### Calculated minimum direct gaps of crystals that contain fluorine

The following table gathers calculated minimum direct gaps for 13 crystals that contain fluorine. The calculations were performed in VASP at the mBJ level. Structural relaxation had been carried out in advance with PBEsol. It should be borne in mind that the mean atomic mass follows from the formula rather than from the calculations.

```
crystal    structure  mean atomic mass (u)  minimum direct gap (eV)
CsNaF2        P4/mmm                  48.5                     8.44
CsKF2         P4/mmm                  52.5                     8.35
CsHClF          Ima2                  47.1                     8.02
NiF2          rutile                  32.2                     6.35
ZnCdF4          Cmmm                  42.3                     6.17
LiVF3            R-3                  23.0                     4.88
K2NaBiF6      P4/mmm                  42.4                     4.72
CsTlF2        P4/mmm                  93.8                     4.70
Rb2NaBiF6     P4/mmm                  51.7                     4.63
TlHClF          Ima2                  65.0                     4.08
FeF2          rutile                  31.3                     3.33
Y3CF5          P-62m                  41.5                     2.25
Y3SiF5         P-62m                  43.3                     1.48
```

No crystal in the table exceeds CsNaF2 in minimum direct gap (8.44 eV), and none falls below Y3SiF5 (1.48 eV). The mean atomic mass does not appear to follow the minimum direct gap in any consistent way here. The 4 crystals that contain caesium have a mean minimum direct gap of 7.38 eV, the remainder one of 4.21 eV. A similar minimum direct gap does not guarantee a similar mean atomic mass: CsTlF2 (4.70 eV) and Rb2NaBiF6 (4.63 eV) have mean atomic masses of 93.8 u and 51.7 u respectively.